This memo covers 10 crystals of space group P4/nmm. Their volume per atom and density come from PBE+D3(BJ) calculations run in the unnamed plane-wave code and are given in the table that follows. The mean atomic mass follows from the formula, so it does not depend on the method used.

| crystal | volume per atom (Å³) | mean atomic mass (u) | density (g/cm³) |
|---|---|---|---|
| BaMgPF | 21.7 | 52.90 | 4.056 |
| GaN | 12.1 | 41.87 | 5.741 |
| BaZnSbF | 23.6 | 85.87 | 6.031 |
| CuI | 25.2 | 95.22 | 6.285 |
| InSb | 27.2 | 118.29 | 7.219 |
| PbS | 27.1 | 119.63 | 7.330 |
| LaRuAsO | 17.7 | 82.73 | 7.740 |
| InBi | 29.4 | 161.90 | 9.132 |
| HgTe | 28.7 | 164.09 | 9.488 |
| Hf2C | 14.7 | 123.00 | 13.888 |

Of the crystals listed, InBi has the largest volume per atom (29.4 Å³) and GaN has the smallest volume per atom (12.1 Å³). Sorting by volume per atom and by mean atomic mass gives broadly similar orders, since crystals with a larger volume per atom tend to have a higher mean atomic mass. When BaZnSbF and Hf2C are compared, the tendency is reversed: BaZnSbF has the larger volume per atom, 23.6 Å³ against 14.7 Å³, yet its mean atomic mass is lower, 85.87 u against 123.00 u.